# Results for crystals of two elements: Fermi velocity and density of states near the Fermi level

Values of Fermi velocity and density of states near the Fermi level for 9 crystals of two elements are given below. They were calculated with FLEUR MaX-R8.1 at the PBE+SOC level. Structures were taken from an earlier relaxation with PBEsol. Mean atomic mass comes from the chemical formula, not from the calculations.

| crystal | structure | mean Fermi velocity (×10⁵ m/s) | mean atomic mass (u) | DOS within 0.2 eV of the Fermi level (states/eV per atom) |
|---|---|---|---|---|
| Ga2Pt | antifluorite | 10.1 | 112 | 0.38 |
| Ti2Cd | I4/mmm | 2.8 | 69 | 0.63 |
| AlRh2 | I4/mmm | 2.9 | 78 | 1.16 |
| Hf2Pd | I4/mmm | 4.7 | 154 | 0.60 |
| TiNb2 | CdI2 type | 2.8 | 78 | 1.42 |
| ZnAu | R-3m | 10.5 | 131 | 0.31 |
| TiW2 | CdI2 type | 3.6 | 139 | 1.05 |
| AuRu | WC type | 3.2 | 149 | 1.53 |
| CoSi2 | fluorite | 7.5 | 38 | 0.34 |

The density of states near the Fermi level ranges from 0.31 states/eV per atom for ZnAu to 1.53 states/eV per atom for AuRu. In most cases, the crystal with the higher density of states near the Fermi level has the lower Fermi velocity. The tendency does not hold for AuRu and Ti2Cd. Here AuRu has the higher density of states near the Fermi level, 1.53 states/eV per atom against 0.63 states/eV per atom, but a higher Fermi velocity, 3.2 ×10⁵ m/s against 2.8 ×10⁵ m/s.